Calculated Fermi velocity and bulk modulus of elemental crystals

For 15 elemental crystals, Fermi velocity and bulk modulus were calculated with SIESTA 5.4.2 at the WC level, and the results are collected below.

| crystal | structure | mean Fermi velocity (×10⁵ m/s) | bulk modulus (GPa) |
|---|---|---|---|
| Fe | fcc | 3.85 | 184.6 |
| Na | I4/mmm | 11.36 | 9.4 |
| Nb | bcc | 5.68 | 185.8 |
| Bi | Pm-3m | 16.74 | 55.5 |
| Pd | P6_3/mmc | 2.31 | 209.7 |
| Ge | Pm-3m | 14.46 | 72.8 |
| Fe | bcc | 4.12 | 210.5 |
| Pb | fcc | 14.35 | 44.8 |
| As | Pm-3m | 16.18 | 86.2 |
| Ag | P6_3/mmc | 13.81 | 114.7 |
| Sn | I4/mmm | 14.97 | 53.2 |
| Fe | hcp | 3.70 | 335.7 |
| Ta | bcc | 6.17 | 211.7 |
| Sn | Pm-3m | 13.66 | 55.4 |
| Mo | bcc | 7.93 | 281.9 |

- Looking across the table, bulk modulus tends to fall as Fermi velocity rises, although the trend is not strict.
- For As and Na, things go the other way: As leads in Fermi velocity with 16.18 ×10⁵ m/s against 11.36 ×10⁵ m/s, but its bulk modulus is higher, at 86.2 GPa compared with 9.4 GPa.
- Taking the 3 crystals that contain iron separately, their mean Fermi velocity is 3.89 ×10⁵ m/s, and that of the others 11.47 ×10⁵ m/s.
- The highest Fermi velocity in the table belongs to Bi, at 16.74 ×10⁵ m/s, and the lowest to Pd, at 2.31 ×10⁵ m/s.